Set: 11 crystals of two elements. Quantities: Fermi velocity and density of states near the Fermi level. Source: LDA calculations in VASP. The crystal structures were relaxed beforehand with r2SCAN. The mean atomic mass was not computed in these runs. It is set by the composition.

| crystal | structure | mean Fermi velocity (×10⁵ m/s) | DOS within 0.2 eV of the Fermi level (states/eV per atom) | mean atomic mass (u) |
|---|---|---|---|---|
| MoB2 | P6/mmm | 6.45 | 0.494 | 39.2 |
| YS | rock salt | 8.72 | 0.456 | 60.5 |
| VB2 | P6/mmm | 4.84 | 0.410 | 24.2 |
| Zr2Ag | I4/mmm | 3.92 | 0.684 | 96.8 |
| GaFe | CsCl type | 2.52 | 1.294 | 62.8 |
| TiCu | P4/nmm | 3.86 | 0.626 | 55.7 |
| MgSc | CsCl type | 2.91 | 1.306 | 34.6 |
| Mn2Al | I4/mmm | 2.10 | 0.949 | 45.6 |
| ReW3 | Immm | 6.16 | 0.662 | 184.4 |
| NbB2 | P6/mmm | 8.16 | 0.343 | 38.2 |
| Ga2Au | antifluorite | 11.18 | 0.315 | 112.1 |

The Fermi velocity spans from 2.10 ×10⁵ m/s for Mn2Al to 11.18 ×10⁵ m/s for Ga2Au. A higher density of states near the Fermi level usually goes with a lower Fermi velocity in this table.

The trend fails for MoB2 against VB2. Density of states near the Fermi level: 0.494 states/eV per atom and 0.410 states/eV per atom. Fermi velocity: 6.45 ×10⁵ m/s and 4.84 ×10⁵ m/s. The Fermi velocity of MoB2 is higher despite the higher density of states near the Fermi level. One more exception concerns MgSc and Mn2Al. The density of states near the Fermi level is 1.306 states/eV per atom for MgSc and 0.949 states/eV per atom for Mn2Al, so it is higher for MgSc. The Fermi velocity is 2.91 ×10⁵ m/s for MgSc and 2.10 ×10⁵ m/s for Mn2Al. So MgSc has the higher Fermi velocity here as well.